The band gap and electron affinity given below for 10 films with (001) faces were obtained from r2SCAN calculations performed with the unnamed plane-wave code.

| crystal | crystal structure | film | band gap (eV) | electron affinity (eV) |
|---|---|---|---|---|
| ZrHfO4(001) | P-42_1m | 6.4 Å | 4.6 | 2.02 |
| Al2O3(001) | C2/m | 22.0 Å | 3.7 | 3.14 |
| MoPbO4(001) | I4_1/a | 9.0 Å | 2.8 | 4.35 |
| NaIO4(001) | I4_1/a | 11.4 Å | 2.8 | 5.86 |
| ScVO4(001) | I4_1/a | 7.9 Å | 2.8 | 5.38 |
| HfTiO4(001) | P2/c | 7.7 Å | 2.7 | 3.56 |
| GeSnO4(001) | P2_1/c | 7.7 Å | 1.7 | 5.82 |
| AgCl(001) | rock salt | 16.6 Å | 1.6 | 4.15 |
| Sr2NF(001) | – | 13 Å, F at the surface | 1.2 | 1.32 |
| ScN(001) | rock salt | 11.3 Å | 0.4 | 3.28 |

NaIO4(001) shows the largest electron affinity of all entries, 5.86 eV. At the other end of the range lies Sr2NF(001), with 1.32 eV. We find no consistent trend linking the electron affinity to the band gap among the entries listed. The 7 crystals that contain oxygen have a mean electron affinity of 4.30 eV, compared with 2.92 eV for the remainder.